Films with (10-10) faces: surface energy and mean nearest-neighbour distance

Shown below are 9 films with (10-10) faces with their surface energy and mean nearest-neighbour distance. All values were calculated with PET-MAD-S 1.6 using UPET.

```
crystal         crystal structure    film  surface energy (J/m²)  mean nearest-neighbour distance (Å)
LiMg2(10-10)                  R32   4.7 Å                    0.7                                 2.94
ScInTe2(10-10)               R-3m  10.8 Å                    0.6                                 2.89
GeSn(10-10)             NiAs type   6.7 Å                    0.5                                 2.86
Pb4SeS3(10-10)               R-3m   6.2 Å                    0.4                                 2.72
Ru(10-10)                     hcp  14.1 Å                    3.0                                 2.61
TaW2(10-10)             CdI2 type   7.9 Å                    3.6                                 2.60
LiCu2Sn(10-10)           P6_3/mmc   7.3 Å                    1.5                                 2.47
NbC(10-10)              NiAs type  21.6 Å                    2.8                                 2.23
Re2C(10-10)              P6_3/mmc   7.4 Å                    3.7                                 2.09
```

The mean nearest-neighbour distance and the surface energy broadly move in opposite directions: where the mean nearest-neighbour distance is larger, the surface energy is mostly lower. The trend does not hold everywhere. Compared with Pb4SeS3(10-10), LiMg2(10-10) has a larger mean nearest-neighbour distance (2.94 Å against 2.72 Å), but its surface energy is higher (0.7 J/m² against 0.4 J/m²). Of the crystals in the table, LiMg2(10-10) has the largest mean nearest-neighbour distance at 2.94 Å, and Re2C(10-10) has the smallest, at 2.09 Å.